### Minimum direct gap and ionisation energy in films that contain indium

Here we collect the minimum direct gap and ionisation energy of 9 films that contain indium. The values come from calculations with RPBE, run in GPAW. A separate relaxation with PBE gave the crystal structures used here.

```
crystal	crystal structure	film	minimum direct gap (eV)	ionisation energy (eV)
InCuSeS(11-20)	R3m	4.0 Å	1.5	5.1
In2O3(0001)	R-3c	12.3 Å	1.3	6.2
GaInAs2(11-20)	P3m1	8.4 Å	1.2	5.1
GaInN2(11-20)	–	7 Å, Ga at the surface	0.8	5.5
AlIn2AsP2(11-20)	P3m1	6.2 Å	0.8	5.1
InN(11-20)	–	7 Å, In at the surface	0.7	5.2
InAs(10-10)	wurtzite	11.3 Å	0.7	4.7
GaInAsN(11-20)	P3m1	7.4 Å	0.5	4.6
InCuTe2(11-20)	P3m1	8.8 Å	0.3	4.4
```

Of all crystals here, InCuSeS(11-20) has the largest minimum direct gap, with 1.5 eV. At the other end is InCuTe2(11-20), with 0.3 eV. The minimum direct gap and the ionisation energy tend to rise together. A larger minimum direct gap usually goes with a higher ionisation energy.

An exception is InCuSeS(11-20). Its minimum direct gap of 1.5 eV is larger than the 0.8 eV of GaInN2(11-20). Its ionisation energy of 5.1 eV is lower than the 5.5 eV of GaInN2(11-20). This is not the only exception. For GaInAs2(11-20) and InN(11-20), the minimum direct gap is 1.2 eV and 0.7 eV, so GaInAs2(11-20) has the larger minimum direct gap. The ionisation energy is 5.1 eV for GaInAs2(11-20) and 5.2 eV for InN(11-20), so the ionisation energy of GaInAs2(11-20) is lower.